# Calculated maximum gap near the Fermi level and maximum atomic spin moment for a set of point defects in crystals that contain nitrogen

The table lists 18 point defects in crystals that contain nitrogen. For each, the maximum gap near the Fermi level and maximum atomic spin moment come from HSE06 calculations run in VASP. These values rest on structures relaxed with r2SCAN.

| crystal | crystal structure | defect | max. gap near the Fermi level (eV) | max. spin moment of an atom (μB) |
|---|---|---|---|---|
| AlN | zinc blende | Sb-doped, cell of 54 atoms | 3.1 | 0.0 |
| Ba2H3NO6 | P-62m | K-doped, cell of 24 atoms | 4.0 | 0.1 |
| Ga4InN5 | I-4 | Ga interstitial, cell of 31 atoms | 0.8 | 0.1 |
| GaAlN2 | P3m1 | 4.17% Si | 1.3 | 0.2 |
| Si3Ge3N8 | R3 | Sb-doped, cell of 28 atoms | 1.7 | 0.2 |
| Si5GeN8 | I-4 | N vacancy (next to 3 Si), cell of 27 atoms | 1.5 | 0.2 |
| BaHfN2 | P4/nmm | Si-doped, cell of 32 atoms | 0.6 | 0.2 |
| Ge2SiN4 | P2_1/m | Ga-doped, cell of 28 atoms | 3.4 | 0.2 |
| AlGa5N6 | P31m | 5.56% C | 2.8 | 0.3 |
| Si2GeN4 | Imma | C-doped, cell of 28 atoms | 1.0 | 0.3 |
| AlIn2N3 | P3m1 | Hg-doped, cell of 24 atoms | 0.4 | 0.4 |
| Si3N4 | P6_3/m | Li-doped, cell of 42 atoms | 3.9 | 0.5 |
| ScAl5N6 | R3 | Al vacancy (site 2 of 3), cell of 23 atoms | 2.4 | 0.6 |
| Mg3MoN4 | Pmn2_1 | S-doped, cell of 32 atoms | 2.3 | 0.7 |
| Li2MnN2 | P-3m1 | 12.5% C | 0.9 | 3.2 |
| Mg3BN3 | P6_3/mmc | Fe-doped, cell of 42 atoms | 1.4 | 3.5 |
| CuCSN | R3m | Mn-doped, cell of 32 atoms | 2.2 | 3.8 |
| AlIn3N4 | P-43m | Fe-doped, cell of 32 atoms | 1.3 | 4.0 |

Across these crystals, the maximum gap near the Fermi level says little about the maximum atomic spin moment. Of the crystals in the table, K-doped Ba2H3NO6 has the largest maximum gap near the Fermi level, 4.0 eV, and Hg-doped AlIn2N3 the smallest maximum gap near the Fermi level, 0.4 eV. For the 3 crystals that contain indium, the maximum gap near the Fermi level averages 0.8 eV. The remaining crystals average 2.2 eV.